## Crystals that contain silicon: calculated shear moduli

The table lists the shear moduli of 13 crystals that contain silicon, as calculated with MACE-MPA-0+D3(BJ) in MACE 0.3.16. The mean atomic mass follows from the chemical formula alone and is not a result of the calculations.

```
crystal,structure,shear modulus (GPa),mean atomic mass (u)
SiO2,I4_1/amd,149.2,20.0
Mg3ZnSi2O8,P-3m1,47.2,23.0
ZrSi3O8,P2/m,162.1,25.3
Si3SnO8,Immm,154.1,27.6
SiGeN2O,P2_1,69.0,28.9
SiGe2SnO8,P-1,133.3,35.0
SnSiO4,P2_1,26.8,35.1
SiGeS4,I4_1/a,12.9,38.2
SiGeS4,Pbcm,7.5,38.2
ZnCdSiO4,I2_12_12_1,25.6,38.6
SiGe3S8,I-42m,11.5,41.9
Li2HgSiTe4,I-42m,9.4,94.1
Ag2HgSiTe3Se,Cm,9.8,113.3
```

Among these crystals, the shear modulus of ZrSi3O8 is the highest, at 162.1 GPa. That of SiGeS4 (Pbcm) is the lowest, at 7.5 GPa. The shear modulus broadly runs against the mean atomic mass: where the mean atomic mass is higher, the shear modulus is mostly lower. The tendency does not hold for every pair. For SiGe3S8, the mean atomic mass is higher than for SiGeS4 (Pbcm) (41.9 u and 38.2 u), but the shear modulus is higher (11.5 GPa and 7.5 GPa). Averaged over the 8 crystals that contain oxygen, the shear modulus is 95.9 GPa. For the remaining crystals the mean is 10.2 GPa. For SiGe2SnO8 and SnSiO4, the mean atomic mass is nearly equal (35.0 u and 35.1 u), while the shear modulus differs markedly (133.3 GPa and 26.8 GPa).